Lattice parameter c and mean nearest-neighbour distance of crystals with the rutile structure

This page lists the lattice parameter c and mean nearest-neighbour distance of 10 crystals with the rutile structure. I calculated all values with PBE+D3(BJ) in VASP 6.6.1.

| crystal | c (Å) | mean nearest-neighbour distance (Å) |
|---|---|---|
| SiO2 | 2.685 | 1.7696 |
| MnO2 | 2.873 | 1.8864 |
| GeO2 | 2.921 | 1.9069 |
| MgF2 | 3.068 | 1.9899 |
| SiS2 | 3.334 | 2.2341 |
| AuO2 | 3.410 | 2.0251 |
| SiSe2 | 3.615 | 2.4233 |
| CrBr2 | 3.795 | 2.5707 |
| SnS2 | 3.801 | 2.5247 |
| CaBr2 | 4.350 | 2.8818 |

I see a general tendency for a larger lattice parameter c to go with a larger mean nearest-neighbour distance. One case against the trend: for AuO2 the lattice parameter c is 3.410 Å and the mean nearest-neighbour distance is 2.0251 Å, for SiS2 the lattice parameter c is 3.334 Å and the mean nearest-neighbour distance is 2.2341 Å. The larger lattice parameter c here comes with the smaller mean nearest-neighbour distance.